Table of volume per atom and formation energy for crystals of space group Cm that contain phosphorus

The table lists the volume per atom and formation energy of 7 crystals of space group Cm that contain phosphorus, calculated with PBE in SIESTA. The mean atomic mass is not a calculated result. It follows from the chemical formula.

```
crystal,mean atomic mass (u),volume per atom (Å³),formation energy (eV/atom)
Al3Ga2InPN5,36.4,13.54,-0.67
Al4InSb2P3,55.9,25.70,-0.34
Al4Ga3As6P,57.0,23.50,-0.46
Al3In2Sb2P3,64.7,26.87,-0.29
Nb4AsP3,67.4,16.53,-0.93
Bi2Sb2PClO4,79.2,19.08,-0.87
AlIn5As4P2,80.2,27.69,-0.28
```

AlIn5As4P2 has the largest volume per atom in the table, 27.69 Å³. The smallest is that of Al3Ga2InPN5, 13.54 Å³. A larger volume per atom mostly goes with a higher formation energy in these crystals. The trend does not hold for Nb4AsP3 relative to Al3Ga2InPN5: volume per atom 16.53 Å³ against 13.54 Å³, formation energy −0.93 eV/atom against −0.67 eV/atom. The crystal with the larger volume per atom thus has the lower formation energy.